**Data set: band gap, density and volume per atom of crystals of three elements**

For each of 8 crystals of three elements, the file records the band gap, density and volume per atom as calculated with AM05 using VASP 6.6.1.

```
crystal,band gap (eV),density (g/cm³),volume per atom (Å³)
HfMo2N3 (P-3m1),0.0,11.11,10.3
Sn3PbSe4 (Pm-3m),0.0,6.76,27.0
AlRu2Ge (P4/mmm),0.0,9.52,13.2
InCo3C (Pm-3m),0.0,9.38,10.8
Al2NiS4 (C2/m),0.2,3.59,15.9
SrCd2P2 (P-3m1),0.8,5.33,23.3
LaH2F (P6/mmm),2.4,3.85,17.3
Zr3HfO8 (C2/m),3.6,6.34,12.7
```

On the whole, density and band gap move in opposite directions: where the density is higher, the band gap tends to be smaller. Zr3HfO8 and Al2NiS4 go against this tendency. The density of Zr3HfO8 is higher (6.34 g/cm³ compared with 3.59 g/cm³), but its band gap, at 3.6 eV, is larger than the 0.2 eV of Al2NiS4. AM05 tends to give band gaps smaller than those measured.